Below you'll find volume per atom, density and formation energy for 18 crystals of space group Fmm2. These are calculated values. I used the unnamed code with r2SCAN. The mean atomic mass is not a result of the runs. It comes from the formula.

| crystal | volume per atom (Å³) | mean atomic mass (u) | density (g/cm³) | formation energy (eV/atom) |
|---|---|---|---|---|
| SiSn3 | 32.9 | 96.05 | 4.9 | 0.18 |
| Cs2PtCl3F3 | 26.2 | 69.36 | 4.4 | -1.93 |
| Li2La2GaIn11 | 24.5 | 101.53 | 6.9 | -0.36 |
| Zr2HfSnTe2O6 | 19.4 | 69.24 | 5.9 | -2.47 |
| Nb4C3N | 11.4 | 52.71 | 7.7 | -0.54 |
| GaCd2AgSe2S2 | 25.1 | 78.06 | 5.2 | -0.69 |
| Hg2Pb2TeSe3 | 35.9 | 147.51 | 6.8 | -0.28 |
| Al12Ni2Rh6IrRu3 | 13.0 | 64.75 | 8.3 | -0.99 |
| ZnCu2SnSe2S2 | 21.4 | 66.66 | 5.2 | -0.52 |
| Si2Ge3Sn3 | 26.4 | 78.77 | 5.0 | 0.08 |
| Al12Ni2Rh6Ir3Ru | 13.0 | 72.35 | 9.2 | -1.02 |
| Na4Ag3AuTe2Se2 | 23.6 | 85.47 | 6.0 | -0.65 |
| Cs2PtI3F3 | 34.3 | 99.84 | 4.8 | -1.67 |
| Cs2PtH3F3 | 19.4 | 57.88 | 4.9 | -1.47 |
| Ag2HgGeSe2S2 | 24.8 | 88.88 | 5.9 | -0.27 |
| Al3Cu2Sn | 15.8 | 54.46 | 5.7 | -0.03 |
| Cs2PtBr3F3 | 29.2 | 84.18 | 4.8 | -1.82 |
| MgAg2GeSe2S2 | 24.1 | 66.84 | 4.6 | -0.59 |

Crystals with a larger volume per atom mostly have a higher mean atomic mass as well. It's a tendency, not a rule. Na4Ag3AuTe2Se2 and Cs2PtCl3F3 are a counterexample. With 26.2 Å³ against 23.6 Å³, Cs2PtCl3F3 has the larger volume per atom. But its mean atomic mass is lower: 69.36 u, against 85.47 u for Na4Ag3AuTe2Se2. The series Cs2PtCl3F3 26.2 Å³, Cs2PtBr3F3 29.2 Å³, Cs2PtI3F3 34.3 Å³ changes just one element, down a group. The volume per atom goes up each time. The volume per atom ranges from 11.4 Å³ for Nb4C3N to 35.9 Å³ for Hg2Pb2TeSe3.